This table gives the transverse speed of sound, maximum zone-centre phonon frequency without LO shift and elastic constant C12 of 17 crystals that contain tin. The values come from SevenNet-0 calculations run in SevenNet.

```
crystal      structure  transverse speed of sound (km/s)  max. phonon at Γ, no LO shift (cm⁻¹)  C12 (GPa)
Si7Ge3Sn2         P3m1                             2.625                                   419         45
SiSn3O8            R-3                             3.945                                   700        167
Cs2SnPbF6       P4/mmm                             1.766                                   334         24
HfSnS4            R-3m                             1.862                                   283         70
V6GeSn            Pm-3                             2.602                                   224        134
MoSnPbO6          P312                             2.113                                   695         95
SnSiO4           F-43m                             3.049                                  1045         94
ThSn3       Cu3Au type                             1.079                                    75         58
Zr2SiSnO8        I-4m2                             3.446                                   901         93
Zr10Al3Sn3       P-62m                             2.220                                   267         85
Hg2SnF6          P-31m                             1.176                                   293         17
Mg2SnF6          P-62m                             2.447                                   413         51
KTlSnF6           P3m1                             1.329                                   518         21
Hf2SiSnO8        I-4m2                             2.927                                   911        120
Ge3Sn3N8           P-6                             2.927                                   780        102
TiSn3Se8          R-3m                             1.450                                   200         18
SnPb3Te3Se      P4/mmm                             1.678                                   112         41
```

The highest transverse speed of sound in the table belongs to SiSn3O8, at 3.945 km/s. The lowest belongs to ThSn3, at 1.079 km/s. Crystals with a higher elastic constant C12 mostly have a higher transverse speed of sound as well. This is a tendency, and exceptions occur. Against the trend, the transverse speed of sound of V6GeSn is lower than that of Zr2SiSnO8, at 2.602 km/s against 3.446 km/s. This holds although the elastic constant C12 of V6GeSn is higher, at 134 GPa against 93 GPa. The 5 crystals that contain silicon have a mean transverse speed of sound of 3.198 km/s. The other crystals have a mean of 1.887 km/s.